This table gives birefringence, refractive index and mean nearest-neighbour distance for 7 crystals of space group P-3m1. The values are not measured. They were calculated with PBEsol, using VASP 6.6.1.

| crystal | birefringence, extraordinary less ordinary index | long-wavelength refractive index | mean nearest-neighbour distance (Å) |
|---|---|---|---|
| Ba2SrCaNb2O9 | -0.11 | 2.128 | 2.14 |
| TiTl2F6 | -0.06 | 1.824 | 2.11 |
| Hf2GeO6 | -0.05 | 2.421 | 2.10 |
| Ca2CdO3 | -0.04 | 2.100 | 2.36 |
| La2S3 | -0.02 | 2.704 | 2.85 |
| Cs3Bi2Br9 | 0.00 | 2.050 | 3.03 |
| Ba2MgS3 | 0.03 | 2.361 | 2.93 |

Crystals with a higher birefringence mostly have a larger mean nearest-neighbour distance as well. This is a tendency, not a strict rule. The tendency does not hold for Hf2GeO6 and Ba2SrCaNb2O9. For Hf2GeO6, the birefringence is -0.05 and the mean nearest-neighbour distance is 2.10 Å. For Ba2SrCaNb2O9, they are -0.11 and 2.14 Å. So Hf2GeO6 has the higher birefringence but the smaller mean nearest-neighbour distance.